# Computed gap between filled and empty levels and maximum atomic spin moment for point defects in crystals that contain oxygen

The table below gives the gap between filled and empty levels and maximum atomic spin moment for 10 point defects in crystals that contain oxygen, all of them calculated with WC in Quantum ESPRESSO. For the geometries, I used structures relaxed beforehand with a different method, PBEsol.

```
crystal,crystal structure,defect,gap between filled and empty levels (eV),max. spin moment of an atom (μB)
La2Si3N4O3,P-42_1m,8.33% B,0.20,0.12
Sr2TiO4,Immm,"Sr vacancy, −0.75% biaxial strain in the (100) plane, cell of 34 atoms",0.00,0.19
SiO2,C2,25% Sb,0.43,0.21
LiCoO2,R-3m,"H interstitial, cell of 29 atoms",0.00,0.26
Si2N2O,Cmc2_1,25% P,0.74,0.32
Ca6PtO8,Fm-3m,"Li interstitial, cell of 31 atoms",0.15,0.36
La2SO2,P-3m1,"25% As, +3% biaxial strain in the (0001) plane",0.00,0.47
Ta2O5,Cmmm,5% N,0.69,0.56
Na2SeO3,P321,"Se vacancy, cell of 35 atoms",0.00,0.57
AlFeBi2O6,R3,"Ge-doped, cell of 40 atoms",0.00,3.63
```

I see no systematic connection between the gap between filled and empty levels and the maximum atomic spin moment in these data. Averaged over the 3 crystals that contain silicon, the gap between filled and empty levels is 0.46 eV. For the other crystals the mean is 0.12 eV.